# Computed mean nearest-neighbour distance, transverse speed of sound and Young's modulus of crystals of three elements

The table below lists the mean nearest-neighbour distance, transverse speed of sound and Young's modulus of 17 crystals of three elements, all calculated with PET-MAD-S 1.6 in UPET 0.3.1.

```
crystal,structure,mean nearest-neighbour distance (Å),transverse speed of sound (km/s),Young's modulus (GPa)
LiBC5,Amm2,1.5663,6.71,229.8
TaNb4N5,Cm,2.2231,4.63,486.4
In2B3N5,C2,1.6095,4.17,265.6
Al3AsP2,C222_1,2.3887,3.98,112.3
YGa4N5,R-3m,2.1658,3.96,283.5
Si5Ge6C,P3m1,2.2915,3.56,130.3
Hf3TiN4,Cmmm,2.2236,3.39,342.3
Ca3PbF8,Pm-3m,2.3984,2.86,97.3
HfWO4,P2_1,2.0338,2.84,229.8
Ge3SeS2,P-3m1,2.7353,2.74,89.5
LiLaGa3,I-4m2,2.6820,2.58,98.4
NbVN2,P3m1,1.9152,2.51,108.0
TiWGe2,Pmm2,2.6568,2.49,163.6
CaPb3F8,Pm-3m,2.4549,2.04,75.8
B5Sb3As8,Pm,2.1107,1.89,44.9
Hf4CdPt,C2/m,2.9184,1.78,117.7
AuSn2Bi,P-3m1,2.9417,1.37,50.0
```

No crystal in the table exceeds LiBC5 in transverse speed of sound, which reaches 6.71 km/s there, and none falls below AuSn2Bi, at 1.37 km/s. As a rule, though not a strict one, the crystals with a higher Young's modulus are also those with a higher transverse speed of sound. TiWGe2 does not fit this tendency: its Young's modulus is higher than that of Ca3PbF8 (163.6 GPa against 97.3 GPa), yet its transverse speed of sound is lower (2.49 km/s against 2.86 km/s). The 3 crystals that contain boron have a mean transverse speed of sound of 4.26 km/s, the others one of 2.91 km/s.